My calculations with LDA in GPAW 26.7.0 gave the defect formation energy and maximum shift of a host atom of the 14 point defects in crystals that contain silicon shown in the table.

| crystal | crystal structure | defect | defect formation energy (eV) | max. shift of a host atom (Å) |
|---|---|---|---|---|
| Si5GeN8 | Pm | Si vacancy (site 5 of 5), cell of 27 atoms | 12.300 | 0.2 |
| SiC | zinc blende | C interstitial, cell of 55 atoms | 6.971 | 0.6 |
| Si9Ge3N16 | P1 | N vacancy (site 14 of 16), cell of 27 atoms | 5.823 | 0.2 |
| ZnSiN2 | P3m1 | N vacancy (next to 3 Si and 1 Zn), cell of 35 atoms | 5.163 | 0.2 |
| Ta2Si | I4/mcm | Si vacancy, cell of 23 atoms | 3.574 | 0.1 |
| Si14GeSn | P-42m | Si vacancy (site 5 of 5), cell of 31 atoms | 3.535 | 0.2 |
| ZrSiS | P4/nmm | B interstitial, cell of 25 atoms | 3.306 | 0.1 |
| Si2Ge | P3m1 | Si vacancy (site 8 of 8), cell of 35 atoms | 3.279 | 0.6 |
| Si4Ge5Sn | Cm | Ge interstitial, cell of 31 atoms | 2.864 | 1.4 |
| SiGe | Cm | Si vacancy (site 6 of 6), cell of 35 atoms | 2.476 | 0.4 |
| ZnSiAsP | R3m | Zn vacancy, cell of 27 atoms | 2.348 | 0.3 |
| Si7Ge | R3m | H interstitial, cell of 33 atoms | 1.312 | 0.3 |
| CoSi2 | fluorite | Si-on-Co antisite, cell of 24 atoms | 0.705 | 0.1 |
| Si | diamond | Li interstitial, cell of 33 atoms | 0.075 | 0.1 |

At the top of the range for defect formation energy is the Si vacancy in Si5GeN8 with 12.300 eV, and at the bottom is the Li interstitial in Si with 0.075 eV. I could not find any clear relation between the maximum shift of a host atom and the defect formation energy in this table. The 3 crystals that contain nitrogen have a mean defect formation energy of 7.762 eV, while the others have a mean of 2.768 eV.